For 17 films that contain magnesium, the mean nearest-neighbour distance and surface energy were calculated with MACE-MPA-0 using MACE 0.3.16, and the results are given in the table.

```
crystal          crystal structure    film  mean nearest-neighbour distance (Å)  surface energy (J/m²)
MgPb(001)                     Pmma  21.4 Å                                 3.22                  0.369
MgSe(110)              zinc blende   6.3 Å                                 2.53                  0.467
Mg3Sn(0001)               P6_3/mmc   7.7 Å                                 3.16                  0.470
MgAgSb(100)                 P4/nmm  11.1 Å                                 2.86                  0.478
SrMgTeSe(11-20)                R3m   6.5 Å                                 2.76                  0.500
Mg2CdO3(010)                  Immm   4.5 Å                                 2.17                  0.574
MgHf2IN3(110)               P4/mmm   6.7 Å                                 2.30                  0.660
Li2MgZrO4(100)               I-4m2   4.2 Å                                 2.06                  0.711
MgAl(10-10)                   R-3m   6.2 Å                                 2.84                  0.728
MgNi4S6(0001)                  R-3  10.7 Å                                 2.26                  0.903
MgTa2O6(100)              P4_2/mnm   7.2 Å                                 1.93                  0.990
Mg2ZnSi3N6(010)                 Cm  13.8 Å                                 1.78                  1.038
MgPd(110)                CsCl type   9.0 Å                                 2.72                  1.066
MgGaInO4(11-20)                R3m   8.4 Å                                 1.98                  1.078
Mg2Sc6O(111)                 Fm-3m  15.6 Å                                 2.45                  1.204
MgSiN2(100)                 Pna2_1   5.3 Å                                 1.76                  1.868
Mg5CdO6(100)                  C2/m  13.9 Å                                 2.09                  2.055
```

The largest mean nearest-neighbour distance in the table is found for MgPb(001) (3.22 Å), and the smallest mean nearest-neighbour distance for MgSiN2(100) (1.76 Å). Across the table, a larger mean nearest-neighbour distance mostly coincides with a lower surface energy. Counter to the trend, MgPd(110) shows a surface energy of 1.066 J/m², which is higher than the 0.574 J/m² found for Mg2CdO3(010), even though MgPd(110) has the larger mean nearest-neighbour distance (2.72 Å against 2.17 Å). For Li2MgZrO4(100) and Mg5CdO6(100), the mean nearest-neighbour distance is almost identical (2.06 Å against 2.09 Å), whereas the surface energy differs clearly (0.711 J/m² against 2.055 J/m²).